Listed here are 9 crystals that contain selenium together with their band gaps, as calculated in VASP at the HSEsol level. All structures used here had previously been relaxed with r2SCAN. The mean atomic mass column is derived from the formula, not from the calculations.

| crystal | structure | band gap (eV) | mean atomic mass (u) |
|---|---|---|---|
| CoCu2PbSe4 | I-42m | 0.0 | 89 |
| CdSe | NiAs type | 0.7 | 96 |
| Ga2BiSe4 | P4/nnc | 2.7 | 95 |
| FeSe2 | Pnnm | 1.6 | 71 |
| Cd2SeS | P4/mmm | 0.4 | 84 |
| Ge4SnTe2Se3 | I4mm | 0.6 | 90 |
| NaLiSe2 | P-6m2 | 1.2 | 47 |
| MgCdSe2 | R-3m | 1.4 | 74 |
| Zn5Se2S3 | R3m | 2.5 | 58 |

In this table there is no clear relation between the mean atomic mass and the band gap. Although the mean atomic mass is nearly equal for CdSe and Ga2BiSe4 (96 u against 95 u), their band gap differs markedly: 0.7 eV against 2.7 eV.